# Poisson's ratio and transverse speed of sound of crystals that contain phosphorus

For 10 crystals that contain phosphorus, Poisson's ratio and transverse speed of sound were calculated with PET-MAD-S 1.6 in UPET, and the table gives the results.

```
crystal           Poisson's ratio  transverse speed of sound (km/s)
TaNbP4 (Cm)                0.2276                              3.67
Al2In3Sb2P3 (Cm)           0.2825                              2.56
YP (zinc blende)           0.4563                              1.27
Ga2BP3 (Cmc2_1)            0.2094                              4.27
In4SbAsP2 (Pmm2)           0.3023                              2.22
Al3Ga5P4N4 (P1)            0.2481                              4.17
Cs2Rb2PBr (R-3m)           0.3147                              1.10
Li2AsPSe4 (P1)             0.2113                              1.91
In2AsP (P3m1)              0.3014                              2.32
ZnPdP4 (Pc)                0.2696                              3.31
```

Transverse speed of sound and Poisson's ratio tend to move in opposite directions in this table. The tendency fails for Al2In3Sb2P3 and Li2AsPSe4: transverse speed of sound 2.56 km/s against 1.91 km/s, Poisson's ratio 0.2825 against 0.2113. The crystal with the higher transverse speed of sound, Al2In3Sb2P3, has the higher Poisson's ratio.